**Films with (11-20) faces compared by minimum direct gap, electron affinity, mean nearest-neighbour distance and ionisation energy**

For 9 films with (11-20) faces, the table gives minimum direct gap, electron affinity, mean nearest-neighbour distance and ionisation energy. The values come from PBEsol calculations that I run in VASP 6.6.1.

\begin{tabular}{lrrrrrr}
\hline
crystal & crystal structure & film & minimum direct gap (eV) & electron affinity (eV) & mean nearest-neighbour distance (Å) & ionisation energy (eV) \\
\hline
Ga3In2P5(11-20) & R3m & 5.9 Å & 0.65 & 4.896 & 2.39 & 5.3 \\
Cd2HgS3(11-20) & P3m1 & 6.2 Å & 1.40 & 4.333 & 2.48 & 5.7 \\
MgCd3Se3S(11-20) & R3m & 10.6 Å & 1.57 & 4.283 & 2.54 & 5.8 \\
GaTlAsP(11-20) & R3m & 8.3 Å & 0.83 & 4.193 & 2.42 & 5.0 \\
Cd4Te2SeS(11-20) & R3m & 6.6 Å & 1.49 & 3.983 & 2.62 & 5.5 \\
MgZn3O4(11-20) & R3m & 4.8 Å & 1.79 & 3.928 & 1.89 & 5.7 \\
ZnGaPS(11-20) & R3m & 7.6 Å & 2.25 & 3.782 & 2.30 & 5.7 \\
Cd2AsI(11-20) & R3m & 4.5 Å & 2.27 & 3.444 & 2.61 & 5.6 \\
NaLuS2(11-20) & R-3m & 3.9 Å & 3.03 & 2.743 & 2.57 & 5.8 \\
\hline
\end{tabular}

The mean nearest-neighbour distance tells you little about the minimum direct gap here. The two show no clear link in this table. Of all the crystals here, Cd4Te2SeS(11-20) comes out with the largest mean nearest-neighbour distance (2.62 Å), while MgZn3O4(11-20) has the smallest (1.89 Å).